**Maximum gap near the Fermi level, outward shift of the neighbours, maximum shift of a host atom and defect formation energy of point defects in crystals that contain bismuth**

The maximum gap near the Fermi level, outward shift of the neighbours, maximum shift of a host atom and defect formation energy shown here were calculated for 11 point defects in crystals that contain bismuth with VASP at the PBE level.

\begin{tabular}{lrrrrrr}
\hline
crystal & crystal structure & defect & max. gap near the Fermi level (eV) & mean outward shift of neighbours (Å) & max. shift of a host atom (Å) & defect formation energy (eV) \\
\hline
Bi2Se3O10 & C2/c & Se vacancy (4-fold site), cell of 29 atoms & 0.917 & -0.69 & 1.645 & 4.79 \\
TlBiF4 & P2\_1 & F vacancy (site 2 of 4), cell of 23 atoms & 1.825 & -0.12 & 0.492 & 4.44 \\
RbLi6BiO6 & R-3m & Li vacancy, cell of 27 atoms & 2.875 & 0.13 & 0.183 & 4.21 \\
AlFeBi2O6 & R3 & O vacancy (3-fold site), cell of 29 atoms & 0.602 & 0.20 & 0.699 & 3.23 \\
BiFeO3 & R3c & O vacancy, cell of 29 atoms & 0.291 & 0.03 & 0.203 & 3.22 \\
BiSbO4 & C2/c & Bi-on-Sb antisite, cell of 36 atoms & 1.750 & 0.11 & 0.137 & 2.35 \\
BiSbTe3 & – & Sb-on-Te antisite (next to 2 Bi and 1 Sb), sheet, cell of 20 atoms & 0.670 & -0.11 & 0.140 & 1.11 \\
AgBiTeSe & R3m & Bi-on-Ag antisite, cell of 28 atoms & 0.467 & 0.10 & 0.132 & 0.74 \\
BiSbTe2Se & – & Te-on-Se antisite, sheet, cell of 35 atoms & 0.720 & 0.09 & 0.102 & 0.42 \\
TiMoBi2O8 & C2 & Ti-on-Bi antisite (site 2 of 2), cell of 24 atoms & 1.776 & -0.10 & 0.296 & -2.93 \\
LaBiI6 & – & La-on-Bi antisite, sheet, cell of 32 atoms & 3.077 & 0.06 & 0.135 & -4.25 \\
\hline
\end{tabular}

Maximum shift of a host atom and defect formation energy mostly change together, with larger maximum shifts of a host atom going along with higher defect formation energies. The trend does not always hold. The Ti-on-Bi antisite in TiMoBi2O8 has a larger maximum shift of a host atom than the Bi-on-Sb antisite in BiSbO4 (0.296 Å against 0.137 Å), yet its defect formation energy is lower: −2.93 eV compared with 2.35 eV. The Se vacancy in Bi2Se3O10 has the largest maximum shift of a host atom in the table (1.645 Å), and the Te-on-Se antisite in BiSbTe2Se has the smallest maximum shift of a host atom (0.102 Å). All defects are treated as neutral. Their energies refer to exchange of atoms with the pure elements.